Tabulated are calculated change in volume per atom and gap between filled and empty levels (PBE, VASP) for 7 copper-doped crystals.

```
crystal   crystal structure                      defect  change in volume (%)  gap between filled and empty levels (eV)
Sr2NCl                 R-3m  Cu-doped, cell of 28 atoms                  −2.3                                     0.000
CdSe            zinc blende  Cu-doped, cell of 32 atoms                  −2.2                                     0.000
MnCO3                  R-3c  Cu-doped, cell of 40 atoms                  −1.3                                     0.000
Mg3ZnO4                C2/m  Cu-doped, cell of 32 atoms                  −0.1                                     0.058
Mg3Zn2O5               C2/m  Cu-doped, cell of 30 atoms                  −0.1                                     0.068
AlInCdO4               Imma  Cu-doped, cell of 28 atoms                  −1.3                                     0.209
Zn2SiO4               I-42d  Cu-doped, cell of 28 atoms                  −0.1                                     0.384
```

Change in volume per atom and gap between filled and empty levels tend to increase together across the table. Compared with Cu-doped AlInCdO4, Cu-doped Mg3ZnO4 has a larger change in volume per atom, −0.1 % against −1.3 %, but a smaller gap between filled and empty levels, 0.058 eV against 0.209 eV.